I ran PET-OMat-S calculations in UPET for 16 crystals of four elements, and the table gives the resulting elastic constant C13 and transverse speed of sound.

```
crystal	C13 (GPa)	transverse speed of sound (km/s)
Si4GePbN8 (I-4)	159.89	4.5
TiVMoC2 (R3m)	139.31	4.3
Zr2HfTiN4 (P4/mmm)	117.96	4.0
NbMoSiC (P3m1)	164.16	3.6
Hf2TiCrN4 (P-3m1)	158.79	3.6
Li2NbBiO6 (R3)	68.60	3.3
Ta3V2CrC6 (P-6)	160.33	3.3
AlGaSbAs (P3m1)	24.15	2.6
Zn2GeSnAs4 (I-4)	40.00	2.5
LiNbMoO6 (R3)	30.93	2.5
NaSmNi4Si2 (P-6m2)	29.08	2.4
Ga3Fe3Co4Ni2 (P-3m1)	96.05	2.3
BaZrPI (R3m)	28.82	2.0
Cd3Ge3B2C2 (P-6m2)	47.80	1.8
Mg2Cd4Te3S3 (P3m1)	27.23	1.8
LaFeBiO (P4/nmm)	57.23	1.6
```

- Of all the crystals in the table, Si4GePbN8 came out with the highest transverse speed of sound, 4.5 km/s, while LaFeBiO came out with the lowest transverse speed of sound, 1.6 km/s.
- Crystals with a higher elastic constant C13 mostly had a higher transverse speed of sound as well.
- One exception was LaFeBiO: its elastic constant C13 was higher than that of AlGaSbAs (57.23 GPa against 24.15 GPa), yet its transverse speed of sound was lower (1.6 km/s against 2.6 km/s).
- Another exception was Ta3V2CrC6. Its elastic constant C13 of 160.33 GPa was higher than the 117.96 GPa of Zr2HfTiN4, but its transverse speed of sound, 3.3 km/s, was lower than the 4.0 km/s of Zr2HfTiN4.
- A close pair in elastic constant C13 was Si4GePbN8 and Ta3V2CrC6, at 159.89 GPa and 160.33 GPa. Their transverse speed of sound was not close at all: 4.5 km/s and 3.3 km/s.